The 12 films that contain magnesium in this table are compared by surface energy, ionisation energy and band gap. The calculations used r2SCAN and were run in GPAW.

<table>
<tr><th>crystal</th><th>crystal structure</th><th>film</th><th>surface energy (J/m²)</th><th>ionisation energy (eV)</th><th>band gap (eV)</th></tr>
<tr><td>MgInBr3(001)</td><td>Pnma</td><td>7.6 Å</td><td>0.07</td><td>6.35</td><td>3.501</td></tr>
<tr><td>Cs2MgCdBr6(10-10)</td><td>P-3m1</td><td>6.6 Å</td><td>0.10</td><td>6.08</td><td>4.186</td></tr>
<tr><td>MgCdTe2(11-20)</td><td>P3m1</td><td>6.9 Å</td><td>0.32</td><td>5.88</td><td>2.627</td></tr>
<tr><td>Mg2PCl(11-20)</td><td>P-6m2</td><td>6.7 Å</td><td>0.37</td><td>5.01</td><td>2.108</td></tr>
<tr><td>KMgBi(100)</td><td>P4/nmm</td><td>4.9 Å</td><td>0.39</td><td>3.09</td><td>1.101</td></tr>
<tr><td>MgV2O6(010)</td><td>C2/m</td><td>5.2 Å</td><td>0.45</td><td>8.01</td><td>2.941</td></tr>
<tr><td>MgCdS2(11-20)</td><td>R-3m</td><td>3.8 Å</td><td>0.63</td><td>5.83</td><td>1.950</td></tr>
<tr><td>MgH2(001)</td><td>rutile</td><td>4.5 Å</td><td>0.89</td><td>5.25</td><td>3.703</td></tr>
<tr><td>Mg2Ge(110)</td><td>antifluorite</td><td>11.2 Å</td><td>0.90</td><td>4.04</td><td>0.477</td></tr>
<tr><td>MgZnO2(001)</td><td>I4_1/amd</td><td>10.6 Å</td><td>0.93</td><td>4.57</td><td>1.983</td></tr>
<tr><td>MgO(10-10)</td><td>wurtzite</td><td>14.3 Å</td><td>1.50</td><td>5.64</td><td>3.571</td></tr>
<tr><td>MgAl2C2(10-11)</td><td>P-3m1</td><td>7.9 Å</td><td>1.59</td><td>3.63</td><td>1.743</td></tr>
</table>

No crystal in the table exceeds the band gap of Cs2MgCdBr6(10-10), which is 4.186 eV, and none falls below that of Mg2Ge(110), which is 0.477 eV. There is a general tendency for the ionisation energy to be higher where the band gap is larger. Compare MgH2(001) (band gap 3.703 eV, ionisation energy 5.25 eV) with MgCdTe2(11-20) (band gap 2.627 eV, ionisation energy 5.88 eV). The band gap is larger for MgH2(001), but the ionisation energy is lower, contrary to the tendency.